The elastic constant C12 and elastic constant C33 of 8 crystals of space group R-3 that contain oxygen are given in the table below. None of these values is measured: each was calculated with rigid-ion Morse in LAMMPS 22 Jul 2025.

| crystal | C12 (GPa) | C33 (GPa) |
|---|---|---|
| ZnSnO3 | 114 | 232.06 |
| ZrCoO3 | 116 | 200.18 |
| ZnGeO3 | 150 | 317.18 |
| ScAlO3 | 159 | 400.02 |
| ZnSiO3 | 166 | 376.79 |
| GeSn3O8 | 167 | 444.09 |
| Sc4Zr3O12 | 170 | 284.31 |
| SiSn3O8 | 188 | 468.04 |

In most cases a higher elastic constant C33 goes with a higher elastic constant C12. One exception concerns ScAlO3 and Sc4Zr3O12. The elastic constant C33 is higher for ScAlO3 (400.02 GPa) than for Sc4Zr3O12 (284.31 GPa), while the elastic constant C12 of ScAlO3, at 159 GPa, is lower than that of Sc4Zr3O12, at 170 GPa.